## Calculated density, density of states near the Fermi level and mean nearest-neighbour distance for crystals of space group Cmcm

The table lists the density, density of states near the Fermi level and mean nearest-neighbour distance of 8 crystals of space group Cmcm, calculated with AM05 in VASP. The mean atomic mass is derived from the formula alone.

| crystal | density (g/cm³) | DOS within 0.2 eV of the Fermi level (states/eV per atom) | mean nearest-neighbour distance (Å) | mean atomic mass (u) |
|---|---|---|---|---|
| Re3B | 19.443 | 0.5 | 2.2188 | 142 |
| Cu2Pt | 14.062 | 0.3 | 2.5812 | 107 |
| Pd | 11.654 | 1.6 | 2.6366 | 106 |
| NiCu2 | 9.386 | 0.5 | 2.4623 | 62 |
| TiCu2 | 7.527 | 0.5 | 2.5531 | 58 |
| NiB | 7.395 | 0.3 | 1.9374 | 35 |
| AlCu2 | 6.949 | 0.3 | 2.5282 | 51 |
| Al2Ru | 6.275 | 0.4 | 2.5662 | 52 |

The density ranges from 6.275 g/cm³ for Al2Ru to 19.443 g/cm³ for Re3B. Where the mean atomic mass is higher, the density is usually higher as well. Al2Ru has a higher mean atomic mass than NiB (52 u against 35 u). Its density, at 6.275 g/cm³, is nevertheless lower than the 7.395 g/cm³ of NiB. Al2Ru is less dense than NiB although its atoms are heavier. The reason is the larger volume per atom, 13.675 Å³ against 7.803 Å³, since density is the mean atomic mass divided by the volume per atom.